Crystals of space group Pmmn compared by band gap and mean nearest-neighbour distance

None of the numbers in this table were measured. They are the band gap and mean nearest-neighbour distance of 7 crystals of space group Pmmn, computed with optB88-vdW in SIESTA 5.4.2.

```
crystal  band gap (eV)  mean nearest-neighbour distance (Å)
Ag3Sn            0.000                               2.9735
NiPdSi2          0.000                               2.4021
CoPdSi2          0.000                               2.3908
NiSi             0.000                               2.3685
HfBrN            2.060                               2.3396
CaMgO2           4.256                               2.1982
MgZnO2           2.446                               2.1244
```

The largest mean nearest-neighbour distance belongs to Ag3Sn (2.9735 Å), while MgZnO2 has the smallest (2.1244 Å). Crystals with a larger band gap tend to have a smaller mean nearest-neighbour distance. Compare CaMgO2 and MgZnO2: the band gap is larger for CaMgO2 (4.256 eV, against 2.446 eV), while the mean nearest-neighbour distance is larger (2.1982 Å, against 2.1244 Å).